### Computed longitudinal speed of sound, Poisson's ratio, volume per atom and Debye temperature of crystals that contain iodine

The table below lists 8 crystals that contain iodine together with their longitudinal speed of sound, Poisson's ratio, volume per atom and Debye temperature, all of which were calculated with MACE-MPA-0 in MACE 0.3.16.

| crystal | structure | longitudinal speed of sound (km/s) | Poisson's ratio | volume per atom (Å³) | elastic Debye temperature (K) |
|---|---|---|---|---|---|
| SrHgPI | Pmm2 | 2.72 | 0.26 | 36.13 | 154.7 |
| BaSr3I4O2 | Cm | 2.78 | 0.36 | 33.99 | 135.8 |
| NaLuBiI | P4/mmm | 2.93 | 0.27 | 31.58 | 171.5 |
| NaNdBiI | P4/mmm | 3.08 | 0.30 | 34.79 | 168.1 |
| Li2IBr | P4/mmm | 3.26 | 0.24 | 24.55 | 215.3 |
| MgScSe2I | I-4m2 | 3.75 | 0.35 | 30.29 | 195.0 |
| In4PIO4 | C2/m | 4.04 | 0.35 | 19.58 | 240.1 |
| Ca4CSI2 | C2/m | 4.43 | 0.24 | 26.80 | 286.7 |

SrHgPI stands out with a volume per atom of 36.13 Å³, the largest in the table, while the volume per atom of In4PIO4, at 19.58 Å³, is the smallest. The table suggests that the Debye temperature runs against the volume per atom, so that a larger volume per atom generally goes along with a lower Debye temperature. A counterexample is provided by SrHgPI, whose volume per atom of 36.13 Å³ is larger than the 33.99 Å³ of BaSr3I4O2, while its Debye temperature (154.7 K) is nevertheless higher than the 135.8 K of BaSr3I4O2.